Table of lattice parameter a, elastic constant C12 and shear modulus, crystals of the ReO3 type

The table lists lattice parameter a, elastic constant C12 and shear modulus for 9 crystals of the ReO3 type. All values were calculated with PET-OMat-S in UPET.

```
crystal	a (Å)	C12 (GPa)	shear modulus (GPa)
YH3	4.258	4	15.21
YBr3	5.585	6	13.92
YCl3	5.280	6	16.58
YF3	4.374	12	28.18
WO3	3.857	34	125.22
MoO3	3.815	37	113.44
ReO3	3.791	55	120.28
Cu3N	3.812	55	38.56
OsO3	3.772	58	120.17
```

OsO3 has the highest elastic constant C12 in the table, 58 GPa. The lowest elastic constant C12 belongs to YH3, with 4 GPa. Sorted by elastic constant C12, the crystals show a mostly falling lattice parameter a. A crystal with a higher elastic constant C12 usually has a smaller lattice parameter a. YBr3 and YH3 break the trend. The elastic constant C12 is higher for YBr3 (6 GPa) than for YH3 (4 GPa). The lattice parameter a is larger for YBr3 (5.585 Å) than for YH3 (4.258 Å).